This table collects calculated band gap and formation energy for 10 crystals that contain scandium, obtained with PBEsol in Quantum ESPRESSO.

```
crystal            band gap (eV)  formation energy (eV/atom)
ScVMnCo (P4mm)               0.0                      -0.171
Sc5HfFeSb2 (Amm2)            0.0                      -0.566
ScVSi2 (Pmc2_1)              0.0                      -0.612
YSc3N (Pm-3m)                0.0                      -0.612
Sc2GaInN4 (P2/m)             1.6                      -1.005
Sc5In3N8 (P3m1)              0.9                      -1.179
Sc2InN3 (Pmmm)               0.6                      -1.311
Sc4AlInN6 (Pm)               0.8                      -1.527
LaSc3N4 (P-43m)              2.1                      -1.558
YSc4GaN6 (P2/m)              0.2                      -1.671
```

Most crystals with a higher formation energy show a smaller band gap, although the pattern is not strict. The tendency does not hold for Sc2GaInN4 and YSc4GaN6. With -1.005 eV/atom against -1.671 eV/atom, Sc2GaInN4 leads in formation energy, while its band gap of 1.6 eV is larger than the 0.2 eV of YSc4GaN6. Averaged over the 7 crystals that contain nitrogen, the band gap is 0.9 eV, compared with 0.0 eV for the rest.